We calculated the maximum atomic spin moment and mean nearest-neighbour distance for 7 films with (11-20) faces and collected the results in the table below. The method was PBEsol, and the program was Quantum ESPRESSO 7.5.

```
crystal	crystal structure	film	max. spin moment of an atom (μB)	mean nearest-neighbour distance (Å)
NbMnAs2(11-20)	P-3m1	6.8 Å	3.4	2.48
FeCo(11-20)	R-3m	7.5 Å	2.9	2.39
Fe2AsI(11-20)	P-6m2	7.5 Å	2.5	2.41
CoCu(11-20)	WC type	6.1 Å	1.9	2.36
CoPtO2(11-20)	R-3m	4.2 Å	1.6	1.86
CoPdO2(11-20)	R-3m	4.2 Å	1.5	1.86
CrMo3C2N2(11-20)	P-3m1	4.2 Å	0.4	2.01
```

The maximum atomic spin moment and the mean nearest-neighbour distance tended to move together. Crystals whose maximum atomic spin moment was larger mostly had a mean nearest-neighbour distance that was larger. The trend did not hold for every pair. CoPtO2(11-20) had the larger maximum atomic spin moment (1.6 μB against 0.4 μB), yet its mean nearest-neighbour distance (1.86 Å) was smaller than that of CrMo3C2N2(11-20) (2.01 Å).